# Table of maximum atomic spin moment, degree of spin polarisation near the Fermi level and density of states near the Fermi level for crystals that contain gallium

This table records the maximum atomic spin moment, degree of spin polarisation near the Fermi level and density of states near the Fermi level calculated for 7 crystals that contain gallium. GPAW 26.7.0 was used with PBEsol throughout. The calculations used structures previously relaxed with PBE. No calculation was needed for the mean atomic mass, which followed from the formula.

| crystal | max. spin moment of an atom (μB) | degree of spin polarisation (%) | DOS within 0.2 eV of the Fermi level (states/eV per atom) | mean atomic mass (u) |
|---|---|---|---|---|
| Mn3GaP (Pm-3m) | 3.12 | 29 | 0.971 | 53 |
| GaFe3 (Fm-3m) | 2.40 | 43 | 0.916 | 59 |
| Ga3Ru5 (Cmmm) | 1.31 | 13 | 0.740 | 89 |
| MnGaNi2 (Heusler) | 3.26 | 32 | 0.692 | 61 |
| Mn3GaN (Pm-3m) | 0.99 | 30 | 0.689 | 50 |
| Mn2Al2GaPb (P4mm) | 2.11 | 17 | 0.395 | 73 |
| Mn2GaAg4Si (R-3m) | 3.76 | 14 | 0.333 | 80 |

The degree of spin polarisation near the Fermi level ranged from 13 % for Ga3Ru5 to 43 % for GaFe3. In most cases, a higher degree of spin polarisation near the Fermi level went with a lower mean atomic mass. One counterexample was GaFe3, whose degree of spin polarisation near the Fermi level of 43 % was higher than that of Mn3GaN, at 30 %. Its mean atomic mass, 59 u, was nevertheless higher than the 50 u found for Mn3GaN. A further exception was found for MnGaNi2 and Mn3GaP: MnGaNi2 had the higher degree of spin polarisation near the Fermi level (32 % against 29 %), yet its mean atomic mass was higher than that of Mn3GaP (61 u against 53 u).